# Crystals that contain cadmium: band gap, mean nearest-neighbour distance and density

The 6 crystals that contain cadmium in the table come with their band gap, mean nearest-neighbour distance and density. These are HSE06 results from the unnamed code.

| crystal | structure | band gap (eV) | mean nearest-neighbour distance (Å) | density (g/cm³) |
|---|---|---|---|---|
| Mg5CdS6 | Cm | 4.0 | 2.456 | 2.550 |
| Li2CdSiTe4 | I-42m | 2.1 | 2.614 | 4.533 |
| Mn3CdTe4 | P-43m | 1.5 | 2.784 | 4.880 |
| Mg2CdHg2Te5 | C222_1 | 1.4 | 2.815 | 5.745 |
| AlGa2Cd3Bi3Te3 | Cm | 0.0 | 2.739 | 6.231 |
| Cd2Si | antifluorite | 0.0 | 2.789 | 6.284 |

The highest density in the table belongs to Cd2Si, at 6.284 g/cm³. The lowest belongs to Mg5CdS6, at 2.550 g/cm³. Where the density is higher, the band gap is usually smaller.